### Results for crystals of three elements: maximum atomic spin moment, formation energy and volume per atom

The table lists the maximum atomic spin moment, formation energy and volume per atom of 15 crystals of three elements, calculated with PBE in VASP. The mean atomic mass is not a result of the calculations but follows directly from the formula.

| crystal | max. spin moment of an atom (μB) | formation energy (eV/atom) | mean atomic mass (u) | volume per atom (Å³) |
|---|---|---|---|---|
| Ca7Fe4Pb13 (P4/m) | 2.28 | −0.14 | 133.23 | 27.89 |
| Mn2GeSn2 (Cmce) | 2.82 | 0.06 | 83.99 | 17.93 |
| InCo2Ge6 (P4/mbm) | 0.01 | 0.08 | 74.27 | 16.97 |
| Ca4In5Ni19 (Pm) | 0.33 | −0.17 | 66.06 | 14.91 |
| Mn7Zn6Ge2 (Fd-3m) | 3.01 | 0.07 | 61.47 | 14.24 |
| ZrTiFe4 (P-3m1) | 1.83 | −0.27 | 60.41 | 13.65 |
| LuCo4P4 (P4_2/nmc) | 0.00 | −0.61 | 59.40 | 12.84 |
| Y3Cr2Si3 (Cmcm) | 2.39 | −0.54 | 56.87 | 19.63 |
| HfNi6Si6 (P6/mmm) | 0.00 | −0.54 | 53.78 | 12.31 |
| Zr6Al16Co7 (Fm-3m) | 0.16 | −0.58 | 47.99 | 15.06 |
| Ca2Ni21B6 (Fm-3m) | 0.00 | −0.24 | 47.50 | 10.39 |
| V2NiP3 (C2/m) | 0.00 | −0.68 | 42.25 | 13.25 |
| V3CrSi3 (C2/m) | 0.00 | −0.32 | 41.30 | 13.34 |
| Ca2CoSi3 (Pnnm) | 0.00 | −0.40 | 37.22 | 18.96 |
| V3Al3B5 (P6_3/mmc) | 0.00 | −0.01 | 26.17 | 11.30 |

- A mean maximum atomic spin moment of 1.95 μB is found for the 3 crystals that contain germanium, compared with 0.58 μB for the rest.
- The maximum atomic spin moment and the mean atomic mass mostly rise together: crystals with a larger maximum atomic spin moment usually show a higher mean atomic mass.
- The tendency does not hold for Y3Cr2Si3 and InCo2Ge6. Although Y3Cr2Si3 has a larger maximum atomic spin moment (2.39 μB, compared with 0.01 μB), its mean atomic mass is lower: 56.87 u against 74.27 u.
- Likewise, Mn7Zn6Ge2 has the larger maximum atomic spin moment when compared with Ca7Fe4Pb13 (3.01 μB against 2.28 μB), but the mean atomic mass of Mn7Zn6Ge2, 61.47 u, is lower than that of Ca7Fe4Pb13, 133.23 u.